The following table gathers 13 crystals that contain rubidium, together with their band gap and volume per atom as calculated at the PBEsol level in GPAW 26.7.0.

```
crystal      structure  band gap (eV)  volume per atom (Å³)
Rb4FeAgF8         C2/m           0.00                  18.4
RbN2            I4/mmm           0.00                  20.7
RbKO            P4/nmm           1.54                  23.5
Rb2Li2SeS       P2_1/m           2.57                  24.4
RbMn2AsSe        I-4m2           0.00                  27.0
CsRbInAuCl6      F-43m           0.00                  27.8
Rb2AgSbCl6       Fm-3m           1.07                  28.9
RbKSe3              Cm           0.63                  30.6
CsRbPdBr5Cl       Imm2           0.45                  31.1
Rb4TiPtBr12      P-3m1           1.25                  32.1
CsRbPb2Cl6      P4/mmm           1.75                  35.1
Rb2GeSnIBr5       Pmmm           0.00                  36.3
Rb3Bi2            C2/c           0.00                  44.9
```

As for the volume per atom, the two ends of the range are marked by Rb3Bi2 with 44.9 Å³ and by Rb4FeAgF8 with 18.4 Å³. If you compare the band gap with the volume per atom, you will not find a consistent pattern in this table.